Each of the 9 crystals of space group C2/m in the table has its Young's modulus and minimum optical phonon frequency from a calculation with PBEsol, run in VASP.

```json
[
  {"crystal": "ZrHfN2", "Young's modulus (GPa)": 421, "min. optical phonon at Γ (cm⁻¹)": 141.1},
  {"crystal": "Al4RuOs", "Young's modulus (GPa)": 339, "min. optical phonon at Γ (cm⁻¹)": 131.8},
  {"crystal": "Lu3InN4", "Young's modulus (GPa)": 301, "min. optical phonon at Γ (cm⁻¹)": 95.8},
  {"crystal": "Y2ScAlN4", "Young's modulus (GPa)": 286, "min. optical phonon at Γ (cm⁻¹)": 99.7},
  {"crystal": "La2YCu3O6", "Young's modulus (GPa)": 80, "min. optical phonon at Γ (cm⁻¹)": 61.6},
  {"crystal": "Zn2GeSn2O8", "Young's modulus (GPa)": 69, "min. optical phonon at Γ (cm⁻¹)": 85.8},
  {"crystal": "Na2CdSnSe4", "Young's modulus (GPa)": 57, "min. optical phonon at Γ (cm⁻¹)": 60.7},
  {"crystal": "KHgSe", "Young's modulus (GPa)": 25, "min. optical phonon at Γ (cm⁻¹)": 45.4},
  {"crystal": "InCu7O4", "Young's modulus (GPa)": 18, "min. optical phonon at Γ (cm⁻¹)": 22.7}
]
```

The highest Young's modulus belongs to ZrHfN2 (421 GPa), the lowest Young's modulus to InCu7O4 (18 GPa). As a rule, though not without exceptions, a higher Young's modulus goes with a higher minimum optical phonon frequency in this table. The tendency does not hold for Lu3InN4 and Y2ScAlN4. The Young's modulus of Lu3InN4 is higher (301 GPa against 286 GPa), but its minimum optical phonon frequency is lower (95.8 cm⁻¹ against 99.7 cm⁻¹). For the Young's modulus, the mean is 336 GPa over the 3 crystals that contain nitrogen and 98 GPa over all others.